Point defects in crystals that contain aluminium: maximum shift of a host atom and defect formation energy

The table lists the maximum shift of a host atom and defect formation energy of 11 point defects in crystals that contain aluminium. All values were calculated with SevenNet-l3i5 in SevenNet 0.13.0.

```
crystal    crystal structure                                            defect  max. shift of a host atom (Å)  defect formation energy (eV)
AlGaAsN                 P3m1               Al-on-Ga antisite, cell of 36 atoms                           0.03                        -0.732
TiNb2Al9                C2/m               Ti-on-Nb antisite, cell of 24 atoms                           0.03                         0.002
Al2Cu                 I4/mcm                      Cu vacancy, cell of 23 atoms                           0.06                         0.970
Al5Ni2              P6_3/mmc                  N interstitial, cell of 29 atoms                           0.08                        -0.670
AlGa4As4P                R3m  P-on-As antisite (site 1 of 4), cell of 30 atoms                           0.09                        -0.254
Al4AsP3                 Amm2                 Cu interstitial, cell of 33 atoms                           0.10                         0.871
GaAlN2                    Cm         N vacancy (site 2 of 6), cell of 23 atoms                           0.19                         4.200
AlGaO3                    Cm        Al vacancy (4-fold site), cell of 29 atoms                           0.23                        11.911
LiAlSi                P4/nmm               Li-on-Al antisite, cell of 24 atoms                           0.24                        -0.237
Y3AlN4                 P-43m                  F interstitial, cell of 33 atoms                           2.16                        -4.742
TaAl                  P4/mmm                 Ta interstitial, cell of 33 atoms                           2.17                         3.299
```

Sort the crystals by maximum shift of a host atom. The defect formation energy then rises and falls without a clear trend. Take the 4 crystals that contain gallium. Their defect formation energy is 3.781 eV on average. The remaining crystals average -0.072 eV. All defects here are neutral, and the energies refer to exchange of atoms with the pure elements.